Calculated Young's modulus and transverse speed of sound are given here for 12 crystals that contain ruthenium. The method is SevenNet-0, and the program is SevenNet 0.13.0.

\begin{tabular}{lrrr}
\hline
crystal & structure & Young's modulus (GPa) & transverse speed of sound (km/s) \\
\hline
Sr2ZrRuO6 & P4/mmm & 177 & 3.5 \\
TiRu2GeO8 & Immm & 186 & 3.4 \\
Ba2TiRuO6 & Fm-3m & 187 & 3.3 \\
Sr3TiRu2O9 & Cmmm & 168 & 3.3 \\
TaRuO4 & P2\_1/c & 214 & 2.9 \\
Al6Co2NiRu3 & P-3m1 & 144 & 2.7 \\
Sr2RuPbO6 & P4/mmm & 127 & 2.7 \\
Al5CoCuIrRu2 & Pm & 139 & 2.5 \\
NbAlRu2 & P4/mmm & 140 & 2.4 \\
CoRu4Mo3 & C2 & 141 & 2.2 \\
YVRu2 & P4/mmm & 92 & 2.0 \\
GaRu3 & Cu3Au type & 51 & 1.3 \\
\hline
\end{tabular}

The transverse speed of sound ranges from 1.3 km/s for GaRu3 to 3.5 km/s for Sr2ZrRuO6. Crystals with a higher transverse speed of sound mostly have a higher Young's modulus as well. The rule has exceptions. The tendency fails for Sr2ZrRuO6 and TaRuO4. The transverse speed of sound is 3.5 km/s for Sr2ZrRuO6 and 2.9 km/s for TaRuO4. The Young's modulus is 177 GPa for Sr2ZrRuO6 and 214 GPa for TaRuO4, so that of Sr2ZrRuO6 is lower.